The following table lists 7 crystals of four elements together with their minimum direct gap and effective electron mass, values that were obtained from vdW-DF2 calculations carried out in SIESTA. The geometries were not relaxed anew here, but taken from an earlier relaxation with PBE+D3(BJ).

```
crystal	structure	minimum direct gap (eV)	electron mass (mₑ)
AgAsH4O4	P2/m	1.306	0.7
WMoTeS3	Pmn2_1	1.320	0.6
AgSbH4O4	P2/m	1.198	0.6
YAgH4O4	P2/m	1.805	0.4
Bi4BrCl3O4	Amm2	2.502	0.4
CdHgBr2Cl2	P2_1/m	2.258	0.3
GaInSeS	Cm	0.685	0.1
```

Within this set, AgAsH4O4 has the largest effective electron mass, at 0.7 mₑ, whereas GaInSeS has the smallest effective electron mass, at 0.1 mₑ. In this table, the effective electron mass and the minimum direct gap do not appear to be related in any clear way. Averaging the effective electron mass separately gives 0.6 mₑ for the 3 crystals that contain hydrogen and 0.3 mₑ for the rest of the table.